### Crystals that contain zinc: calculated mean nearest-neighbour distance, band gap, Poisson's ratio and elastic constant C33

Listed below are 15 crystals that contain zinc together with their mean nearest-neighbour distance, band gap, Poisson's ratio and elastic constant C33, as calculated with PBE in GPAW 26.7.0.

| crystal | structure | mean nearest-neighbour distance (Å) | band gap (eV) | Poisson's ratio | C33 (GPa) |
|---|---|---|---|---|---|
| ZnSnAs2 | I-42d | 2.535 | 0.0 | 0.262 | 83 |
| ZnNi | P4/mmm | 2.522 | 0.0 | 0.316 | 176 |
| ZnSnSb2 | I-42d | 2.718 | 0.0 | 0.269 | 63 |
| Zn2HgTe2S | P3m1 | 2.560 | 0.0 | 0.323 | 89 |
| Zn3TeSeS | P3m1 | 2.466 | 0.3 | 0.291 | 106 |
| ZnHgS2 | R3m | 2.416 | 0.4 | 0.335 | 111 |
| ZnHgS2 | P3m1 | 2.439 | 0.4 | 0.334 | 115 |
| ZnCd2Se3 | P3m1 | 2.577 | 0.6 | 0.336 | 87 |
| ZnCd2Se3 | I-4m2 | 2.588 | 0.6 | 0.334 | 65 |
| ZnSnP2 | I-42d | 2.437 | 0.7 | 0.251 | 102 |
| ZnCdSe2 | I-42d | 2.534 | 0.8 | 0.323 | 66 |
| ZnCdTe2 | I-42d | 2.721 | 0.8 | 0.306 | 54 |
| ZnSiAs2 | I-42d | 2.416 | 0.9 | 0.240 | 104 |
| Mg3ZnO4 | P3m1 | 1.994 | 2.1 | 0.328 | 197 |
| MgZnF4 | P-42_1m | 2.027 | 4.7 | 0.313 | 180 |

The elastic constant C33 is highest for Mg3ZnO4 (197 GPa) and lowest for ZnCdTe2 (54 GPa). There is a general tendency for the mean nearest-neighbour distance to be smaller where the elastic constant C33 is higher. A counterexample is provided by ZnNi and ZnSiAs2. With an elastic constant C33 of 176 GPa, ZnNi lies above ZnSiAs2 at 104 GPa, but its mean nearest-neighbour distance, at 2.522 Å, is larger than the 2.416 Å found for ZnSiAs2.